# The maximum gap near the Fermi level and defect formation energy of gallium interstitials as calculated

The table below lists 10 gallium interstitials together with their maximum gap near the Fermi level and defect formation energy, all of which were calculated with PBEsol in the unnamed plane-wave code.

```
crystal	crystal structure	defect	max. gap near the Fermi level (eV)	defect formation energy (eV)
Al3Ga2InN6	Pm	Ga interstitial, cell of 25 atoms	0.652	7.710
Al2GaInN4	Pmm2	Ga interstitial, cell of 33 atoms	1.157	6.770
Al4GaSb5	R3m	Ga interstitial, cell of 41 atoms	0.663	1.453
Ga3AsN2	Cmc2_1	Ga interstitial, cell of 37 atoms	0.672	5.123
Y3Al2GaIn2N8	Cm	Ga interstitial, cell of 33 atoms	0.512	4.980
Al4GaInN6	Cm	Ga interstitial, cell of 25 atoms	1.008	7.876
Ga3InN4	P6_3mc	Ga interstitial, cell of 49 atoms	1.063	6.437
Sc2GaInO6	R3	Ga interstitial, cell of 41 atoms	2.091	5.275
Al4GaSbAs4	R3m	Ga interstitial, cell of 41 atoms	0.657	1.903
Al5Ga3AsP7	R3m	Ga interstitial, cell of 49 atoms	1.183	2.916
```

No clear trend emerges when the defect formation energy is set against the maximum gap near the Fermi level for the crystals listed here. A close similarity in maximum gap near the Fermi level does not guarantee one in defect formation energy. The Ga interstitial in Al3Ga2InN6 (0.652 eV) and the Ga interstitial in Al4GaSb5 (0.663 eV) are a case in point, with a defect formation energy of 7.710 eV and 1.453 eV.